## Results table: maximum zone-centre phonon frequency without LO shift and elastic constant C12 of crystals of space group R3m

For 14 crystals of space group R3m, the maximum zone-centre phonon frequency without LO shift and elastic constant C12 were calculated in SevenNet 0.13.0 at the SevenNet-l3i5 level and are listed below.

| crystal | max. phonon at Γ, no LO shift (cm⁻¹) | C12 (GPa) |
|---|---|---|
| Ti2NbCr2N5 | 651.35 | 246.13 |
| Hf4VCN4 | 618.51 | 193.59 |
| TaNb3Co8 | 329.66 | 182.99 |
| HfTiCO | 636.01 | 138.70 |
| Zn2Ge2C3 | 614.76 | 123.04 |
| ZrVWC2 | 516.03 | 120.28 |
| GeSn2C | 571.44 | 64.51 |
| In2Pd3PCl | 388.05 | 52.41 |
| Al2Ga3AsP4 | 408.52 | 51.11 |
| SiGe4Sn5 | 296.78 | 36.88 |
| Ga3In2P5 | 344.46 | 35.21 |
| Zn4PbTe2Se3 | 197.00 | 34.71 |
| Ga3In4As7 | 227.80 | 34.45 |
| AlGaIn2Sb4 | 254.66 | 26.73 |

The highest maximum zone-centre phonon frequency without LO shift in the table belongs to Ti2NbCr2N5 (651.35 cm⁻¹), the lowest to Zn4PbTe2Se3 (197.00 cm⁻¹). Elastic constant C12 and maximum zone-centre phonon frequency without LO shift tend to rise together here, with some exceptions. Against the tendency, TaNb3Co8 shows a higher elastic constant C12 than GeSn2C (182.99 GPa vs. 64.51 GPa), while its maximum zone-centre phonon frequency without LO shift is lower (329.66 cm⁻¹ vs. 571.44 cm⁻¹).